### Crystals of space group P-43m and their calculated longitudinal speed of sound, Debye temperature, estimated Vickers hardness and volume per atom

Listed below are the longitudinal speed of sound, Debye temperature, estimated Vickers hardness and volume per atom of 15 crystals of space group P-43m, as calculated in UPET with PET-OMAD-S.

```
crystal	longitudinal speed of sound (km/s)	elastic Debye temperature (K)	estimated Vickers hardness (GPa)	volume per atom (Å³)
GaAl3As4	5.3	350.0	5.55	22.88
In4SbAs3	3.9	224.7	3.73	29.79
Ga3InN4	6.6	516.4	12.47	12.35
Ga4SbN3	5.6	413.4	8.73	14.96
Ga3InAs4	4.4	282.1	4.91	24.06
Ga3InP4	5.4	357.2	5.87	21.38
Si4GeSn3	4.9	303.9	4.84	25.40
Al3InSb4	4.2	252.6	3.99	30.34
GaIn3N4	5.7	407.9	9.08	14.40
In4P3N	4.9	308.3	5.40	22.60
AlIn3Sb4	3.6	207.8	3.29	33.08
In4SbN3	4.5	268.6	4.68	19.44
Al4AsP3	7.0	463.6	6.12	21.04
Ge7C	5.0	344.4	6.53	19.63
Ga3AlAs4	4.8	321.6	5.60	22.78
```

The highest Debye temperature in the table belongs to Ga3InN4, at 516.4 K, while the lowest is that of AlIn3Sb4, at 207.8 K. The Debye temperature and the longitudinal speed of sound tend to increase together: crystals with a higher Debye temperature mostly show a higher longitudinal speed of sound.

Compared with Si4GeSn3, Ga3AlAs4 has the higher Debye temperature (321.6 K against 303.9 K) and nevertheless the lower longitudinal speed of sound (4.8 km/s against 4.9 km/s), contrary to the tendency. The Debye temperature decreases monotonically along Ga3InN4 516.4 K, Ga3InP4 357.2 K, Ga3InAs4 282.1 K, a series in which one element descends a group of the periodic table. Among the 5 crystals that contain antimony, the Debye temperature averages 273.4 K, whereas the remaining crystals average 365.5 K.